Table of maximum atomic spin moment and volume per atom for crystals of space group C2/m

Listed below are 12 crystals of space group C2/m with their maximum atomic spin moment and volume per atom, as obtained from PBE+U calculations in VASP.

| crystal | max. spin moment of an atom (μB) | volume per atom (Å³) |
|---|---|---|
| Mg2Cr3AlO8 | 2.94 | 10.6 |
| MgFe4Ag3O8 | 4.26 | 11.5 |
| Rb2LiFe3F12 | 4.42 | 15.8 |
| FeWSn2O6 | 3.75 | 13.5 |
| K3Mn6O13 | 3.46 | 12.0 |
| MnFeW2O8 | 4.62 | 15.0 |
| ScV2CrO8 | 2.91 | 12.9 |
| Li3CrNi4O8 | 2.26 | 9.0 |
| Zn3CrNi3O8 | 2.12 | 10.3 |
| Li3Co4WO8 | 2.69 | 9.8 |
| Na3V2FeO6 | 4.26 | 11.0 |
| Ba2Cd3Fe7O14 | 4.27 | 14.2 |

A larger volume per atom mostly goes with a larger maximum atomic spin moment in this set. An exception is ScV2CrO8: its volume per atom is larger than that of Na3V2FeO6 (12.9 Å³ against 11.0 Å³), but its maximum atomic spin moment is smaller (2.91 μB against 4.26 μB). The volume per atom is largest for Rb2LiFe3F12 (15.8 Å³) and smallest for Li3CrNi4O8 (9.0 Å³).